This table covers 11 point defects in crystals that contain silicon. The change in volume per atom and distance to the site's neighbours shown for each were calculated with PBEsol, with VASP as the code.

\begin{tabular}{lrrrr}
\hline
crystal & crystal structure & defect & change in volume (\%) & mean distance to neighbours (Å) \\
\hline
SiGe7 & R3m & 3.57\% As & 1.07 & 2.49 \\
NiSi & Pnma & 12.5\% As & 1.97 & 2.46 \\
Ti3Si3N8 & P-6 & Al-doped, cell of 28 atoms & -0.73 & 1.86 \\
SiGeSn & P3m1 & 8.33\% As & 0.25 & 2.53 \\
Si & R-3 & 12.5\% As & 2.55 & 2.45 \\
SrSi2 & P4\_132 & 12.5\% Ba & 1.20 & 3.31 \\
Zr3Ti2Si3 & P6\_3/mcm & W-doped, cell of 32 atoms & -0.44 & 2.67 \\
CoNiSi4 & P4/mmm & 12.5\% As, −1\% biaxial strain in the (001) plane & 1.98 & 2.34 \\
W3Mo2Si10 & C2/m & 5\% Al & 0.53 & 2.63 \\
Si9Ge & I-4 & Al-doped, cell of 40 atoms & 0.37 & 2.43 \\
PdPtSi2 & P2\_1/m & 12.5\% Al, −2\% biaxial strain in the (100) plane & 0.05 & 2.60 \\
\hline
\end{tabular}

- Of all the crystals listed, Si with 12.5% As has the largest change in volume per atom at 2.55 %, while Al-doped Ti3Si3N8 has the smallest at −0.73 %.
- The change in volume per atom does not follow the distance to the site's neighbours in any obvious way here.
- The distance to the site's neighbours barely differs between SiGe7 with 3.57% As (2.49 Å) and Si with 12.5% As (2.45 Å), yet the change in volume per atom is 1.07 % for the first and 2.55 % for the second.